This table contains calculated values of work function and mean nearest-neighbour distance for 13 films with (11-20) faces. The calculations used LDA and were carried out in the unnamed code.

```json
[
  {"crystal": "GeSn(11-20)", "crystal structure": "NiAs type", "film": "9.7 Å", "work function (eV)": 4.6, "mean nearest-neighbour distance (Å)": 2.79},
  {"crystal": "Al7Ga(11-20)", "crystal structure": "R-3m", "film": "5.5 Å", "work function (eV)": 4.4, "mean nearest-neighbour distance (Å)": 2.75},
  {"crystal": "AlGaBiAs(11-20)", "crystal structure": "R3m", "film": "6.3 Å", "work function (eV)": 4.9, "mean nearest-neighbour distance (Å)": 2.51},
  {"crystal": "TaNbC2(11-20)", "crystal structure": "P-6m2", "film": "4.5 Å", "work function (eV)": 4.2, "mean nearest-neighbour distance (Å)": 2.08},
  {"crystal": "LaCo2Ge(11-20)", "crystal structure": "R-3m", "film": "4.0 Å", "work function (eV)": 3.6, "mean nearest-neighbour distance (Å)": 2.28},
  {"crystal": "LiNbO2(11-20)", "crystal structure": "P6_3/mmc", "film": "5.7 Å", "work function (eV)": 3.2, "mean nearest-neighbour distance (Å)": 1.94},
  {"crystal": "Ga2BiAs(11-20)", "crystal structure": "R3m", "film": "6.3 Å", "work function (eV)": 4.8, "mean nearest-neighbour distance (Å)": 2.50},
  {"crystal": "HfTiTaN3(11-20)", "crystal structure": "P3m1", "film": "7.7 Å", "work function (eV)": 3.9, "mean nearest-neighbour distance (Å)": 2.04},
  {"crystal": "TiAlO3(11-20)", "crystal structure": "R3c", "film": "7.4 Å", "work function (eV)": 4.0, "mean nearest-neighbour distance (Å)": 1.85},
  {"crystal": "TiWC2(11-20)", "crystal structure": "R-3m", "film": "7.6 Å", "work function (eV)": 4.4, "mean nearest-neighbour distance (Å)": 2.06},
  {"crystal": "NiCu3(11-20)", "crystal structure": "R-3m", "film": "3.7 Å", "work function (eV)": 4.8, "mean nearest-neighbour distance (Å)": 2.36},
  {"crystal": "CaMn2AsP(11-20)", "crystal structure": "P3m1", "film": "7.5 Å", "work function (eV)": 4.0, "mean nearest-neighbour distance (Å)": 2.34},
  {"crystal": "TiTaNbC3(11-20)", "crystal structure": "P3m1", "film": "4.6 Å", "work function (eV)": 4.3, "mean nearest-neighbour distance (Å)": 2.12}
]
```

Crystals with a larger mean nearest-neighbour distance mostly have a larger work function as well. The tendency does not hold for CaMn2AsP(11-20) compared with TiWC2(11-20). Although the mean nearest-neighbour distance of CaMn2AsP(11-20) is larger (2.34 Å against 2.06 Å), its work function, 4.0 eV, is smaller than the 4.4 eV of TiWC2(11-20). The largest value of work function is found for AlGaBiAs(11-20), the smallest for LiNbO2(11-20). The two values are 4.9 eV and 3.2 eV.